Crystals that contain oxygen, calculated density, maximum zone-centre phonon frequency without LO shift and volume per atom

The following values of density, maximum zone-centre phonon frequency without LO shift and volume per atom were calculated for 14 crystals that contain oxygen with MACE-MPA-0, using MACE.

```
crystal             density (g/cm³)  max. phonon at Γ, no LO shift (cm⁻¹)  volume per atom (Å³)
TaSbO (P2_1/c)                9.715                                516.48                  18.2
HfTiSn2O8 (I-42m)             7.194                                727.87                  11.4
InAg3O2 (Pmma)                6.758                                455.58                  19.3
La2CrFeO6 (R-3)               6.436                                560.61                  12.4
BaTiTeO2 (I4mm)               5.988                                436.78                  19.1
Zn2CdTe2O (Cm)                5.950                                438.09                  23.9
BaCaCu2O4 (Amm2)              5.037                                616.02                  15.2
SrMgNb2O6 (P4/mmm)            4.942                                709.34                  13.2
Ca3Sc2HfO9 (P-3m1)            4.255                                769.54                  13.9
SrCaO2 (P-6m2)                4.162                                467.39                  15.9
HfGeO4 (Amm2)                 3.735                                904.86                  23.4
ZrSi2GeO8 (P3)                2.530                               1066.40                  19.0
K2CaZrO4 (F-43m)              2.078                                857.35                  27.3
Si3CO8 (Fmm2)                 1.976                               1243.88                  15.7
```

The maximum zone-centre phonon frequency without LO shift is mostly lower where the density is higher, though not in every case. The tendency does not hold for HfTiSn2O8 and SrCaO2. The density of HfTiSn2O8 is higher, 7.194 g/cm³ against 4.162 g/cm³, but its maximum zone-centre phonon frequency without LO shift, 727.87 cm⁻¹, is higher than that of SrCaO2, 467.39 cm⁻¹.

Likewise, TaSbO has a higher density than BaTiTeO2 (9.715 g/cm³ and 5.988 g/cm³, respectively), while the maximum zone-centre phonon frequency without LO shift of TaSbO (516.48 cm⁻¹) is higher than that of BaTiTeO2 (436.78 cm⁻¹). The maximum zone-centre phonon frequency without LO shift ranges from 436.78 cm⁻¹ for BaTiTeO2 to 1243.88 cm⁻¹ for Si3CO8.